The table below lists the band gaps of 13 crystals that contain silver, calculated with HSE06 in VASP. Structural relaxation was carried out separately, with r2SCAN, prior to these calculations. Note that the mean atomic mass column comes from the chemical formula, not from the calculations.

| crystal | structure | band gap (eV) | mean atomic mass (u) |
|---|---|---|---|
| Ta2Ag3 | I4/mmm | 0.000 | 137 |
| AlAgSnTe4 | I-4 | 1.326 | 109 |
| ZnCuAgSnTe4 | Aem2 | 0.213 | 108 |
| GaAgTe2 | P-4m2 | 0.507 | 108 |
| LaAgSe2 | P2_12_12_1 | 2.437 | 101 |
| AlAgSiTe4 | I-4 | 1.933 | 96 |
| CuAgHgGeSe4 | Ama2 | 0.000 | 95 |
| AgBr | CsCl type | 1.332 | 94 |
| LaAg2SbSe2O2 | P4mm | 0.596 | 83 |
| Ag2S | Cmcm | 2.263 | 83 |
| Ag3AsS4 | I-42m | 1.560 | 66 |
| YAgS2 | P3m1 | 3.147 | 65 |
| YTi2AgO6 | Pmn2_1 | 2.914 | 39 |

Crystals with a larger band gap tend to have a lower mean atomic mass, although the trend is not strict. An exception is AlAgSnTe4: its band gap (1.326 eV) is larger than that of CuAgHgGeSe4 (0.000 eV), yet its mean atomic mass (109 u) is higher than that of CuAgHgGeSe4 (95 u). A mean band gap of 2.323 eV is found for the 3 crystals that contain sulfur, compared with 1.126 eV for the remainder. Some of the crystals considered exist only on paper, and calculations of this type do not indicate which of them can be made.